Density, elastic constant C44 and elastic constant C12 for a set of crystals of space group F-43m that contain tin

For 17 crystals of space group F-43m that contain tin, the density, elastic constant C44 and elastic constant C12 given here were calculated with PET-OMat-S, using UPET 0.3.1. The mean atomic mass is included for comparison. It follows from the formula and was not calculated.

```
crystal    density (g/cm³)  C44 (GPa)  C12 (GPa)  mean atomic mass (u)
Zr5SnN8                5.9       99.6     146.49                    49
CsRbSnCl6              3.1        5.5       6.32                    61
MnAlNiSn               6.9       23.3     105.33                    65
MnAlCoSn               7.1       22.3     116.20                    65
MnFeCoSn               9.0      107.9     136.80                    72
Fe2CoSn                9.0      102.2     119.03                    72
MnGaNiSn               7.8        6.9      95.42                    76
Hf5SnN8               10.0      110.0     158.92                    80
LiMgPtSn               8.4       65.9      75.05                    86
LiScAuSn               8.1       40.3      77.67                    92
LiZnAuSn               8.8        6.5      60.62                    97
CuAgPdSn               9.8       46.3     107.72                    99
LiCdAuSn               9.1       16.1      53.99                   109
NiCuAuSn              11.5       21.4     123.82                   109
CuAgPtSn              12.0       45.8     120.99                   121
CsRbSnI6               4.2        5.5       7.97                   122
InAuPdSn              10.8        9.4      94.36                   134
```

Averaged over the 3 crystals that contain cobalt, the elastic constant C44 is 77.5 GPa, compared with 35.9 GPa for the rest. As a rule, though with some exceptions, the crystals with the higher elastic constants C44 also have the higher elastic constants C12. Not every pair follows the pattern. For LiMgPtSn and NiCuAuSn, the elastic constants C44 are 65.9 GPa and 21.4 GPa, so LiMgPtSn has the higher elastic constant C44, yet the elastic constants C12 are 75.05 GPa and 123.82 GPa, and the elastic constant C12 of LiMgPtSn is the lower one.